### A survey of crystals of four elements: computed minimum direct gaps

The following table reports calculated values of the minimum direct gaps for 15 crystals of four elements, obtained at the B3LYP level in PySCF 2.15.1. All crystals were first relaxed at the PBEsol level, and these structures were then used throughout. Only the mean atomic mass is independent of the calculations, being determined by the formula alone.

| crystal | structure | minimum direct gap (eV) | mean atomic mass (u) |
|---|---|---|---|
| ScAl2GaN4 | P-42m | 5.23 | 28.1 |
| Al2InAs2P | I-4m2 | 2.47 | 58.3 |
| ScAl2GaN4 | P4mm | 2.36 | 28.1 |
| ScAl2InN4 | P4mm | 2.35 | 33.7 |
| AlGaIn2N4 | P-42m | 2.30 | 47.8 |
| BaAlGeH | P3m1 | 2.27 | 59.5 |
| K3BaSe2Cl | P4/mmm | 2.11 | 64.0 |
| K3BaSe2Br | P4/mmm | 2.06 | 70.4 |
| K3BaSe2I | P4/mmm | 2.05 | 77.1 |
| Al4Sb2AsP | Pmm2 | 1.93 | 57.2 |
| Al3SbAsP | P3m1 | 1.93 | 51.4 |
| Cd3HgSe2S2 | Pmm2 | 1.53 | 95.0 |
| AlGaIn2As4 | P-42m | 1.42 | 78.3 |
| GeSnTeS | R3m | 0.94 | 87.8 |
| Ga3SbAsP | P3m1 | 0.62 | 72.8 |

The minimum direct gap spans the range from 0.62 eV for Ga3SbAsP to 5.23 eV for ScAl2GaN4 (P-42m). In most of these crystals a higher mean atomic mass is matched by a smaller minimum direct gap, although this holds as a tendency rather than a rule.

A counterexample is provided by K3BaSe2Cl, whose mean atomic mass is higher than that of Al3SbAsP (64.0 u against 51.4 u) while its minimum direct gap is larger (2.11 eV against 1.93 eV). Those 3 crystals in the table that contain scandium show a mean minimum direct gap of 3.31 eV, the rest one of 1.80 eV. The minimum direct gap drops at each step through K3BaSe2Cl 2.11 eV, K3BaSe2Br 2.06 eV, K3BaSe2I 2.05 eV, a series in which only one element moves down its group.